This table covers 7 point defects in crystals that contain molybdenum. For each, the outward shift of the neighbours, defect formation energy and maximum shift of a host atom were computed with PBE+D3(BJ). VASP 6.6.1 was used.

| crystal | crystal structure | defect | mean outward shift of neighbours (Å) | defect formation energy (eV) | max. shift of a host atom (Å) |
|---|---|---|---|---|---|
| NbMo3SeS7 | P3m1 | S-on-Mo antisite (site 1 of 3), cell of 36 atoms | 0.081 | 5.99 | 0.168 |
| TiMoSeS3 | P3m1 | S-on-Mo antisite, cell of 24 atoms | 0.078 | 5.41 | 0.122 |
| Mo2TeSe3 | P3m1 | Te-on-Se antisite (site 3 of 3), cell of 24 atoms | 0.046 | 0.67 | 0.048 |
| Mo2SeS3 | P-3m1 | Se-on-S antisite (site 2 of 3), cell of 36 atoms | 0.041 | 0.48 | 0.047 |
| TaNbMo2S8 | P-6m2 | Ta-on-Mo antisite, cell of 36 atoms | 0.034 | −0.49 | 0.037 |
| NbMo3S8 | Pmm2 | Nb-on-Mo antisite (site 2 of 3), cell of 24 atoms | 0.030 | −0.43 | 0.033 |
| Mo4Se7S | P3m1 | Mo vacancy (site 4 of 4), cell of 35 atoms | −0.039 | 5.35 | 0.044 |

On the whole, the outward shift of the neighbours is larger in crystals whose maximum shift of a host atom is larger. The trend is not without exceptions. Against this tendency, the outward shift of the neighbours of the Mo vacancy in Mo4Se7S (−0.039 Å) is smaller than that of the Ta-on-Mo antisite in TaNbMo2S8 (0.034 Å), although the Mo vacancy in Mo4Se7S has a larger maximum shift of a host atom (0.044 Å against 0.037 Å). At the top of the range in outward shift of the neighbours stands the S-on-Mo antisite in NbMo3SeS7, with 0.081 Å. At the bottom stands the Mo vacancy in Mo4Se7S, with −0.039 Å.

Only neutral defects are treated here. Their energies assume that atoms are exchanged with the pure elements.